The table lists the formation energy and density of 7 crystals of space group P-6m2. All values were calculated with PET-MAD-S 1.6 in UPET.

| crystal | formation energy (eV/atom) | density (g/cm³) |
|---|---|---|
| LiScS2 | -1.87 | 2.30 |
| TaInS2 | -1.03 | 7.15 |
| NbVPC | -0.83 | 6.26 |
| Sc2Cl3F3 | -2.75 | 3.30 |
| ZrWN2 | -0.86 | 9.89 |
| BaLu2Ta | 0.44 | 9.81 |
| Y2InAs3 | -1.07 | 5.79 |

The density is highest for ZrWN2 and lowest for LiScS2. The values are 9.89 g/cm³ and 2.30 g/cm³. In most cases, the formation energy is higher where the density is higher. This is a tendency, not a rule. Compare TaInS2 and NbVPC. TaInS2 has the higher density, 7.15 g/cm³ against 6.26 g/cm³. But its formation energy is lower, -1.03 eV/atom against -0.83 eV/atom. A similar density does not mean a similar formation energy. ZrWN2 and BaLu2Ta have 9.89 g/cm³ and 9.81 g/cm³, but -0.86 eV/atom and 0.44 eV/atom.